The minimum optical phonon frequency and shear modulus of 6 crystals that contain magnesium were calculated with PET-OMat-S in UPET and are gathered in the table that follows.

| crystal | structure | min. optical phonon at Γ (cm⁻¹) | shear modulus (GPa) |
|---|---|---|---|
| Mg3Cu3SeS5 | P3m1 | 25.8 | 12.9 |
| MgZn3Se4 | Cm | 53.1 | 23.1 |
| CaMgAsBr | Pmm2 | 60.4 | 6.5 |
| BaSrMg4Sb4 | P2/m | 62.7 | 23.8 |
| MgTiPt2 | P4/mmm | 74.6 | 49.6 |
| Mg2Ni4RhRuC2 | I4/mmm | 87.7 | 85.3 |

There is a broad tendency for the minimum optical phonon frequency to follow the shear modulus, so that a higher shear modulus mostly comes with a higher minimum optical phonon frequency. Not every pair follows it, however. For Mg3Cu3SeS5 the shear modulus is 12.9 GPa and for CaMgAsBr it is 6.5 GPa, so Mg3Cu3SeS5 has the higher shear modulus, but its minimum optical phonon frequency of 25.8 cm⁻¹ is lower than the 60.4 cm⁻¹ found for CaMgAsBr. The highest minimum optical phonon frequency in the set belongs to Mg2Ni4RhRuC2 (87.7 cm⁻¹), and the lowest belongs to Mg3Cu3SeS5 (25.8 cm⁻¹).